Surface energy, mean nearest-neighbour distance, ionisation energy and electron affinity of films with (10-11) faces

Here we list surface energy, mean nearest-neighbour distance, ionisation energy and electron affinity for 15 films with (10-11) faces. The calculations used PBE and were run in VASP.

| crystal | crystal structure | film | surface energy (J/m²) | mean nearest-neighbour distance (Å) | ionisation energy (eV) | electron affinity (eV) |
|---|---|---|---|---|---|---|
| K3P(10-11) | P6_3/mmc | 8.9 Å | 0.2 | 3.3315 | 2.15 | 2.1 |
| BaMg2Sb2(10-11) | P-3m1 | 14.9 Å | 0.6 | 2.9710 | 4.59 | 3.8 |
| Te(10-11) | P3_121 | 9.5 Å | 0.2 | 2.8835 | 4.48 | 4.4 |
| Rb2O(10-11) | R-3m | 18.2 Å | 0.2 | 2.7441 | 1.75 | 1.5 |
| BaCd2P2(10-11) | P-3m1 | 3.4 Å | 0.4 | 2.7205 | 3.91 | 2.7 |
| GeBi2Te2S2(10-11) | R-3m | 10.6 Å | 0.1 | 2.7109 | 4.67 | 4.6 |
| CaZn2As2(10-11) | P-3m1 | 9.7 Å | 0.7 | 2.5820 | 4.65 | 3.9 |
| Al2S3(10-11) | R-3c | 5.0 Å | 0.4 | 2.2456 | 6.22 | 4.2 |
| Li2SnN2(10-11) | P-3m1 | 10.1 Å | 0.7 | 2.1070 | 3.89 | 2.6 |
| Lu2O3(10-11) | P-3m1 | 10.9 Å | 1.9 | 2.0984 | 2.10 | 2.1 |
| In2O3(10-11) | R-3c | 9.2 Å | 1.3 | 2.0868 | 6.59 | 5.7 |
| Al4C3(10-11) | R-3m | 11.5 Å | 1.5 | 1.9635 | 4.28 | 2.8 |
| Ga2O3(10-11) | R-3c | 6.3 Å | 0.6 | 1.8938 | 7.60 | 5.2 |
| LiNbO3(10-11) | R-3 | 4.3 Å | 0.7 | 1.8648 | 7.10 | 3.9 |
| AlGaO3(10-11) | R-3 | 8.1 Å | 1.6 | 1.8181 | 7.22 | 4.6 |

The mean nearest-neighbour distance is largest for K3P(10-11) and smallest for AlGaO3(10-11). The values are 3.3315 Å and 1.8181 Å. As a rule of thumb, a larger mean nearest-neighbour distance comes with a lower surface energy in this table. Some crystals do not follow it. BaMg2Sb2(10-11) is an exception. Its mean nearest-neighbour distance is larger than that of GeBi2Te2S2(10-11) (2.9710 Å against 2.7109 Å). Yet its surface energy is higher: 0.6 J/m² against 0.1 J/m². Li2SnN2(10-11) and Lu2O3(10-11) have nearly the same mean nearest-neighbour distance (2.1070 Å and 2.0984 Å). Their surface energy differs clearly: 0.7 J/m² against 1.9 J/m².